Summary of band gap and electron affinity for films with (110) faces

Calculated values of band gap and electron affinity are given below for 13 films with (110) faces. All were obtained with PBE+D3 in CP2K 2026.2. Structures relaxed previously with PBE were used for these calculations.

```
crystal         crystal structure    film  band gap (eV)  electron affinity (eV)
Cs2LiCl3(110)                Cmcm   4.2 Å           4.53                   1.340
AlN(110)              zinc blende  15.6 Å           2.82                   2.893
Cs2GaAgF6(110)              Fm-3m   6.4 Å           2.79                   3.566
MgTe(110)             zinc blende  20.7 Å           2.09                   2.974
BaSe(110)               rock salt   9.4 Å           1.94                   2.034
NaLaO2(110)              I4_1/amd  10.2 Å           1.83                   1.618
LiCuO(110)                 I4/mmm  12.0 Å           1.52                   2.413
AgPS3(110)                   C2/m  17.0 Å           1.43                   4.312
GeSnO4(110)                I4_1md   9.4 Å           1.36                   6.688
AlAs(110)             zinc blende  14.2 Å           0.88                   4.506
InCuSe2(110)                I-42d   6.2 Å           0.86                   4.282
Sb4Te3Se3(110)               C2/m  14.0 Å           0.61                   4.317
Si2GeC(110)                Pmc2_1   6.0 Å           0.38                   4.470
```

At the ends of the range of the electron affinity stand GeSnO4(110) (6.688 eV) and Cs2LiCl3(110) (1.340 eV). The electron affinity and the band gap tend to move in opposite directions, a larger electron affinity usually being accompanied by a smaller band gap. One departure from this is found for AlN(110) compared with NaLaO2(110). The electron affinity is larger for AlN(110) (2.893 eV against 1.618 eV), but the band gap is larger (2.82 eV against 1.83 eV). A further exception is found for Cs2GaAgF6(110) and LiCuO(110): Cs2GaAgF6(110) has the larger electron affinity (3.566 eV against 2.413 eV), yet its band gap is larger (2.79 eV against 1.52 eV).